How crystals of space group P3m1 compare in band gap, volume per atom, maximum zone-centre phonon frequency without LO shift and minimum optical phonon frequency

Here we compare 17 crystals of space group P3m1 by their band gap, volume per atom, maximum zone-centre phonon frequency without LO shift and minimum optical phonon frequency. Every value comes from an RPBE calculation in SIESTA.

```
crystal,band gap (eV),volume per atom (Å³),"max. phonon at Γ, no LO shift (cm⁻¹)",min. optical phonon at Γ (cm⁻¹)
AlBN2,4.33,8.428,1008.14,306.8
B2PN,0.65,9.005,963.34,277.2
MgZnO2,1.90,12.783,509.78,133.9
TiWC,0.00,12.834,663.89,175.7
MgGeN2,0.00,12.915,761.90,157.2
MgSnN2,0.00,15.154,622.79,124.9
Al2PN,0.00,15.558,620.20,146.0
AlBP2,0.66,16.534,688.13,134.9
AlGaInP3,1.04,23.395,421.72,61.7
Al3SbAs2,0.65,26.523,354.36,56.7
Ga3SbAs2,0.00,27.324,242.27,49.3
GaIn2As2P,0.00,27.971,317.53,42.1
MgCd3Se2S2,1.22,28.054,297.61,30.9
In2AsP,0.00,29.141,302.99,37.8
In2SbP,0.00,32.703,274.73,40.1
In2SbAs,0.00,34.432,197.30,29.6
CdPbTeSe,0.67,41.120,151.92,22.0
```

The maximum zone-centre phonon frequency without LO shift ranges from 151.92 cm⁻¹ for CdPbTeSe up to 1008.14 cm⁻¹ for AlBN2. Crystals with a higher minimum optical phonon frequency mostly have a higher maximum zone-centre phonon frequency without LO shift as well. Compare Ga3SbAs2 with In2AsP. The minimum optical phonon frequency is higher for Ga3SbAs2, 49.3 cm⁻¹ against 37.8 cm⁻¹, and still the maximum zone-centre phonon frequency without LO shift of Ga3SbAs2 is lower: 242.27 cm⁻¹ against 302.99 cm⁻¹. On average, the maximum zone-centre phonon frequency without LO shift comes to 886.54 cm⁻¹ for the 3 crystals that contain boron and to 409.93 cm⁻¹ for the rest.

Because RPBE usually gives slightly larger volumes than measured, its densities run slightly too low. These calculations do not show whether all of these crystals can actually be made, and some of them exist only on paper.